In this section we look at 10 crystals that contain tin, whose density, minimum optical phonon frequency and maximum zone-centre phonon frequency without LO shift were calculated with PET-OMAD-S in UPET and are given in the table below.

| crystal | structure | density (g/cm³) | min. optical phonon at Γ (cm⁻¹) | max. phonon at Γ, no LO shift (cm⁻¹) |
|---|---|---|---|---|
| Pd3Sn | Cu3Au type | 11.60 | 114.04 | 203.37 |
| Ag2Sn | antifluorite | 8.45 | 90.54 | 150.06 |
| Si6SnPb | R3m | 4.34 | 56.33 | 446.42 |
| GeSn3 | P-4m2 | 5.62 | 39.40 | 209.62 |
| SiGeSn2 | C2/m | 5.09 | 32.16 | 381.80 |
| KSnBi | P6_3mc | 5.40 | 26.84 | 145.52 |
| Sc2SnTe4 | I-4m2 | 5.71 | 26.15 | 218.71 |
| Ag2SnPbTe4 | I-4 | 6.11 | 16.35 | 165.87 |
| SnBiSbTe4 | I-4m2 | 6.91 | −56.16 | 109.34 |
| Si7Sn3C2 | P3m1 | 3.83 | −263.57 | 775.08 |

On the whole, crystals with a higher density tend to have a lower maximum zone-centre phonon frequency without LO shift, although the trend is not without exceptions. Looking closely, Pd3Sn and KSnBi do not fit the pattern. The density is 11.60 g/cm³ for Pd3Sn and 5.40 g/cm³ for KSnBi, while the maximum zone-centre phonon frequency without LO shift is 203.37 cm⁻¹ for Pd3Sn and 145.52 cm⁻¹ for KSnBi, so the maximum zone-centre phonon frequency without LO shift of Pd3Sn is higher. The density is highest for Pd3Sn, where it reaches 11.60 g/cm³, and lowest for Si7Sn3C2, where it comes to 3.83 g/cm³. Among the crystals, 3 contain silicon. Their density averages 4.42 g/cm³, and that of the others averages 7.11 g/cm³. The phonon table uses negative numbers to mark imaginary frequencies. Wherever such a value appears, the structure is not stable in this form.